A table of electron affinity, ionisation energy and band gap for films that contain germanium

Here we have 6 films that contain germanium, and for each one the table lists the electron affinity, ionisation energy and band gap, all calculated with PBE+D3 in SIESTA. These calculations start from structures relaxed earlier with another method, namely PBEsol.

\begin{tabular}{lrrrrr}
\hline
crystal & crystal structure & film & electron affinity (eV) & ionisation energy (eV) & band gap (eV) \\
\hline
SiGeSn(100) & Imm2 & 8.3 Å, H-capped & 3.59 & 4.42 & 0.8 \\
MgGeN2(010) & Pna2\_1 & 6.6 Å & 3.14 & 5.24 & 2.1 \\
ZnGeN2(11-20) & R3m & 4.8 Å & 4.86 & 5.47 & 0.6 \\
Si2GeN4(010) & P2\_1/m & 7.4 Å & 4.68 & 5.70 & 1.0 \\
SiGeO4(001) & P-42\_1m & 16.7 Å & 5.38 & 6.21 & 0.8 \\
Li2ZnGeO4(010) & C2/m & 5.8 Å & 3.41 & 6.24 & 2.8 \\
\hline
\end{tabular}

There's a trend here: go to a larger electron affinity and the band gap tends to be smaller. One exception is Si2GeN4(010) against SiGeSn(100): Si2GeN4(010) has the larger electron affinity (4.68 eV against 3.59 eV), yet its band gap is larger, 1.0 eV against 0.8 eV. Here's one grouping: 3 crystals that contain silicon, with a mean band gap of 0.9 eV, and the others, with a mean of 1.8 eV. Nothing in the table has a band gap above that of Li2ZnGeO4(010), 2.8 eV, or below that of ZnGeN2(11-20), 0.6 eV.